I calculated the band gap, effective electron mass, mean nearest-neighbour distance and effective hole mass for 15 crystals of three elements with LAK, using VASP 6.6.1, and put the results in the table below.

```
crystal          structure  band gap (eV)  electron mass (mₑ)  mean nearest-neighbour distance (Å)  hole mass (mₑ)
HfGeO4                Cmmm          2.501               0.381                               1.9388             1.7
AlInO3            P6_3/mmc          3.164               0.298                               1.9458             1.5
InAlN2                P3m1          1.625               0.192                               1.9614             0.5
ZrTiO4              P2_1/c          2.572               1.087                               1.9934             2.5
PbSb2O6              P-31m          2.852               0.420                               2.0676             0.7
ScIn3N4               P3m1          1.045               0.153                               2.1623             0.4
ZrHfO4                R-3m          4.016               1.060                               2.1992             0.7
CaZnO2                R-3m          3.415               0.330                               2.2589             0.9
BaZrO3    cubic perovskite          3.795               0.540                               2.2955             1.3
GaCuS2                P3m1          0.574               0.273                               2.3264             0.9
Mg4SeO3              Pm-3m          4.243               0.297                               2.3273             0.7
MgZn3S4               Pmm2          3.276               0.236                               2.3728             0.5
AlIn3As4                Pm          0.729               0.057                               2.5845             0.1
Ca2AuN             Heusler          0.575               0.189                               2.9368             0.3
CsGeBr3   cubic perovskite          0.985               0.154                               3.0314             0.1
```

Of all the crystals listed, CsGeBr3 has the largest mean nearest-neighbour distance and HfGeO4 the smallest mean nearest-neighbour distance: 3.0314 Å and 1.9388 Å, respectively. As a rule, a larger mean nearest-neighbour distance goes along with a smaller effective hole mass in this table, though it doesn't hold for every pair. A case that breaks the pattern is BaZrO3. Its mean nearest-neighbour distance is larger than that of InAlN2 (2.2955 Å vs. 1.9614 Å), and still its effective hole mass is larger, 1.3 mₑ against 0.5 mₑ for InAlN2. Likewise for GaCuS2 and ScIn3N4, the mean nearest-neighbour distance is larger for GaCuS2 (2.3264 Å, compared with 2.1623 Å for ScIn3N4), and still the effective hole mass of GaCuS2 is larger (0.9 mₑ, compared with 0.4 mₑ). A similar mean nearest-neighbour distance doesn't mean a similar effective hole mass here. InAlN2 and ZrTiO4 have 1.9614 Å and 1.9934 Å, but 0.5 mₑ and 2.5 mₑ.